## Defect formation energy, maximum atomic spin moment and outward shift of the neighbours across point defects in crystals that contain gallium

The table lists the defect formation energy, maximum atomic spin moment and outward shift of the neighbours of 10 point defects in crystals that contain gallium, calculated with PBE in VASP 6.6.1.

| crystal | crystal structure | defect | defect formation energy (eV) | max. spin moment of an atom (μB) | mean outward shift of neighbours (Å) |
|---|---|---|---|---|---|
| GaInCdO4 | Imma | Cd-on-In antisite, cell of 28 atoms | 2.812 | 0.135 | 0.07 |
| Al2Ga2GeO8 | Cm | Al vacancy (6-fold site), cell of 25 atoms | 12.209 | 0.561 | 0.20 |
| AlGa3InN5 | Cm | Ga vacancy (site 1 of 3), cell of 29 atoms | 6.919 | 0.432 | 0.23 |
| AlGa5As5P | Pm | As-on-Ga antisite (site 5 of 5), cell of 24 atoms | 1.906 | 0.008 | 0.11 |
| AlGaIn2N4 | P3m1 | In vacancy (site 1 of 2), cell of 31 atoms | 5.619 | 0.506 | 0.13 |
| AlGaO3 | R32 | Ga vacancy, cell of 39 atoms | 8.337 | 0.405 | 0.15 |
| GaInN2 | P-4m2 | In vacancy, cell of 31 atoms | 5.438 | 0.430 | 0.14 |
| GaAlN2 | Cm | Al vacancy (site 1 of 3), cell of 35 atoms | 8.918 | 0.438 | 0.23 |
| Al2GaN3 | Cm | Ga vacancy (site 2 of 2), cell of 23 atoms | 7.053 | 0.493 | 0.16 |
| AlGa3AsP3 | R3m | Ga vacancy (site 3 of 3), cell of 31 atoms | 4.138 | 0.133 | −0.04 |

The table shows a tendency for the maximum atomic spin moment to increase with the defect formation energy. The Ga vacancy in AlGaO3 and the In vacancy in AlGaIn2N4 go against this tendency: the Ga vacancy in AlGaO3 has the higher defect formation energy (8.337 eV against 5.619 eV), yet its maximum atomic spin moment is smaller (0.405 μB against 0.506 μB). Each defect is neutral, and its energy counts the exchanged atoms against the pure elements.